**Maximum atomic spin moment and maximum gap near the Fermi level across point defects in crystals that contain cadmium**

We calculated the maximum atomic spin moment and maximum gap near the Fermi level of 15 point defects in crystals that contain cadmium with r2SCAN, using the unnamed plane-wave code, and collect the values below.

```
crystal      crystal structure                                               defect  max. spin moment of an atom (μB)  max. gap near the Fermi level (eV)
ZnCdO2                      Cm    11.1% Mn, +3% biaxial strain in the (10-10) plane                             3.902                               0.284
Zn2CdO3                 P6_3mc           Zn vacancy (site 1 of 2), cell of 47 atoms                             0.394                               0.481
Mg2Cd2Te3Se                 C2                           Bi-doped, cell of 32 atoms                             0.301                               0.683
CdGeP2                   I-42d                                             6.25% Si                             0.243                               0.749
MgZn3Cd2O6                  Cm           Cd vacancy (site 2 of 2), cell of 35 atoms                             0.330                               1.127
MnCdSe2                     Cm                  Mn-on-Cd antisite, cell of 32 atoms                             4.326                               1.386
CdPtF6                     R-3                           In-doped, cell of 32 atoms                             0.177                               1.517
MgZn2Cd2S5                 R3m                            P-doped, cell of 40 atoms                             0.301                               1.607
Mg2Cd3Se4S                Imm2  Cd vacancy (next to 1 S and 3 Se), cell of 29 atoms                             0.341                               1.678
MgZnCd2S2O2               Amm2                         Cd vacancy, cell of 31 atoms                             0.276                               1.795
ZnCdC2O6                   R-3                          C vacancy, cell of 39 atoms                             1.125                               1.833
CdS                   wurtzite                                             12.5% Ti                             1.497                               1.963
CdSiSnO5                  C2/c                           In-doped, cell of 32 atoms                             0.270                               2.041
CdBr2                        –                    In-doped, sheet, cell of 36 atoms                             0.344                               2.283
Mg4ZnCdO6                   Pm           Mg vacancy (site 2 of 4), cell of 23 atoms                             0.388                               2.787
```

Of all entries, the Mn-on-Cd antisite in MnCdSe2 has the largest maximum atomic spin moment, 4.326 μB, and In-doped CdPtF6 the smallest, 0.177 μB. Across the table, the maximum gap near the Fermi level and the maximum atomic spin moment vary without a clear connection.